## Change in volume per atom, distance to the site's neighbours and substitution energy of carbon-doped crystals

The table covers 7 carbon-doped crystals. Their change in volume per atom, distance to the site's neighbours and substitution energy were not measured but calculated, using MACE-MPA-0 as implemented in MACE.

```
crystal,crystal structure,defect,change in volume (%),mean distance to neighbours (Å),substitution energy (eV)
Si3N4,P6_3/m,"C-doped, cell of 42 atoms",0.778,1.7858,2.876
Al4AsP3,P-4m2,"C-doped, +1.5% biaxial strain in the (001) plane, cell of 32 atoms",-2.200,2.0233,2.043
Hf3Ge3N8,Imm2,"C-doped, cell of 28 atoms",0.935,2.1099,2.672
Si3Ge4Sn,Pmm2,"C-doped, cell of 32 atoms",-3.015,2.1272,1.408
Mg4HfN4,P-43m,"C-doped, cell of 36 atoms",0.805,2.1726,3.155
Hf3Nb5N8,Pmm2,"C-doped, cell of 32 atoms",0.386,2.2317,1.712
In3AsPN,P3m1,"C-doped, cell of 24 atoms",0.415,2.3070,1.483
```

C-doped Hf3Ge3N8 came out with the largest change in volume per atom (0.935 %), while C-doped Si3Ge4Sn had the smallest (−3.015 %). A higher substitution energy tended to go with a larger change in volume per atom in this table. C-doped Al4AsP3 and C-doped In3AsPN did not fit this. The substitution energy of C-doped Al4AsP3 was higher (2.043 eV against 1.483 eV), but its change in volume per atom, −2.200 %, was smaller than the 0.415 % of C-doped In3AsPN. Of the crystals in the table, 3 contain hafnium. Their mean change in volume per atom was 0.709 %, against −1.006 % for the others. Defect energies were computed for neutral defects, with atoms exchanged with the pure elements.